# Electron affinity, minimum direct gap and surface energy of films that contain lead from calculation

The table lists the electron affinity, minimum direct gap and surface energy of 13 films that contain lead, calculated with PBE in the unnamed code.

\begin{tabular}{lrrrrr}
\hline
crystal & crystal structure & film & electron affinity (eV) & minimum direct gap (eV) & surface energy (J/m²) \\
\hline
Si3Ge4SnPbC(010) & Cm & 3.9 Å & 4.27 & 0.7 & 0.49 \\
PbSbClO2(100) & Cmcm & 11.4 Å & 4.25 & 1.9 & 0.42 \\
Sn4PbTe4Se(100) & I4mm & 6.8 Å & 4.14 & 0.6 & 0.30 \\
MoPbO4(001) & I4\_1/a & 6.2 Å & 4.08 & 3.3 & 0.18 \\
Si3PbC4(11-20) & P3m1 & 6.5 Å & 4.00 & 0.4 & 0.96 \\
SnPbSe2(11-20) & R-3m & 17.3 Å & 3.92 & 0.6 & 0.24 \\
Pb2SeS(110) & P4mm & 18.4 Å & 3.51 & 1.0 & 0.17 \\
SnPb4Te2Se3(11-20) & R3m & 4.5 Å & 3.49 & 1.4 & 0.16 \\
Sn4PbTe2S3(11-20) & R3m & 4.3 Å & 3.46 & 1.2 & 0.11 \\
SrZrTiPbO6(100) & I-4 & 8.6 Å & 3.26 & 2.5 & 0.91 \\
Pb4TeSeS2(11-20) & R3m & 4.4 Å & 3.24 & 1.6 & 0.16 \\
SrPbCl4(11-20) & R-3m & 10.0 Å & 2.72 & 4.2 & 0.16 \\
PbSeO3(001) & P2\_1/m & 6.4 Å & 2.25 & 3.8 & 0.08 \\
\hline
\end{tabular}

A larger electron affinity is, in most cases, accompanied by a higher surface energy. MoPbO4(001) departs from this trend. Its electron affinity is larger than that of SrZrTiPbO6(100) (4.08 eV against 3.26 eV), yet its surface energy is lower (0.18 J/m² against 0.91 J/m²). Si3PbC4(11-20) has the highest surface energy in the table, and PbSeO3(001) has the lowest surface energy.